**Table of outward shift of the neighbours and density of states near the Fermi level for point defects in crystals that contain niobium**

This entry covers 15 point defects in crystals that contain niobium. Their outward shift of the neighbours and density of states near the Fermi level come from r2SCAN+D3(BJ) calculations run in VASP.

| crystal | crystal structure | defect | mean outward shift of neighbours (Å) | DOS within 0.4 eV of the Fermi level (states/eV per atom) |
|---|---|---|---|---|
| Nb2WMoSe8 | Pmm2 | Se vacancy (next to 2 Mo and 1 Nb), cell of 23 atoms | −0.136 | 0.4 |
| NbMoSe4 | P-6m2 | Mo-on-Nb antisite, cell of 24 atoms | −0.039 | 0.3 |
| NbWS4 | Pmma | W-on-Nb antisite, cell of 24 atoms | −0.038 | 0.4 |
| Nb2ReMoS8 | Pmm2 | Nb vacancy (site 2 of 2), cell of 23 atoms | −0.029 | 0.5 |
| TiNbS4 | P-6m2 | Ti-on-Nb antisite, cell of 24 atoms | −0.023 | 0.4 |
| NbMo3S8 | Pmm2 | S vacancy (site 2 of 4), cell of 23 atoms | −0.019 | 0.3 |
| NbW2MoS8 | P3m1 | S vacancy (site 7 of 8), cell of 35 atoms | 0.007 | 0.2 |
| NbWSe2S2 | P-6m2 | W vacancy, cell of 23 atoms | 0.020 | 0.6 |
| HfNbS4 | P-3m1 | Hf vacancy, cell of 23 atoms | 0.028 | 0.7 |
| NbMo3Se4S4 | Pm | Nb-on-Mo antisite (next to 3 S and 3 Se), cell of 24 atoms | 0.035 | 0.3 |
| NbMoTeSe3 | P3m1 | Mo vacancy, cell of 23 atoms | 0.040 | 0.8 |
| NbBSe | R-3m | Se vacancy, cell of 23 atoms | 0.049 | 0.2 |
| NbMoSe2S2 | P-6m2 | S-on-Mo antisite, cell of 24 atoms | 0.063 | 0.5 |
| NbW2MoSe8 | P-6m2 | Se-on-W antisite, cell of 36 atoms | 0.138 | 0.3 |
| NbW3Te8 | Pm | Te vacancy (site 8 of 8), cell of 23 atoms | 0.150 | 0.3 |

The Te vacancy in NbW3Te8 has the largest outward shift of the neighbours in the table, at 0.150 Å, and the Se vacancy in Nb2WMoSe8 the smallest, at −0.136 Å. No clear link between the outward shift of the neighbours and the density of states near the Fermi level shows up in these results.